Below are 9 crystals of space group F-43m that contain oxygen. Their maximum atomic spin moment and lattice parameter a come from calculations with PBEsol, run in the unnamed code.

| crystal | max. spin moment of an atom (μB) | a (Å) |
|---|---|---|
| ZnCdNi4O8 | 0.74 | 8.30 |
| TiNi4PbO8 | 1.45 | 8.47 |
| TiNi4SnO8 | 1.51 | 8.38 |
| TiNi4GeO8 | 1.51 | 8.23 |
| TiNi4SiO8 | 1.51 | 8.15 |
| BaSrFeBiO6 | 2.31 | 8.18 |
| KEuHfCrO6 | 6.47 | 7.82 |
| EuHfAgWO6 | 6.71 | 7.99 |
| KEuHfNbO6 | 6.73 | 8.09 |

Of all the crystals here, TiNi4PbO8 has the largest lattice parameter a, with 8.47 Å. The smallest lattice parameter a is found for KEuHfCrO6, with 7.82 Å. Most crystals with a larger lattice parameter a have a smaller maximum atomic spin moment. This is a tendency, not a strict rule. The tendency does not hold everywhere. Take KEuHfNbO6 and KEuHfCrO6. The lattice parameter a of KEuHfNbO6 is 8.09 Å and that of KEuHfCrO6 is 7.82 Å, so KEuHfNbO6 has the larger lattice parameter a. Even so, the maximum atomic spin moment of KEuHfNbO6 is larger than that of KEuHfCrO6, 6.73 μB compared with 6.47 μB.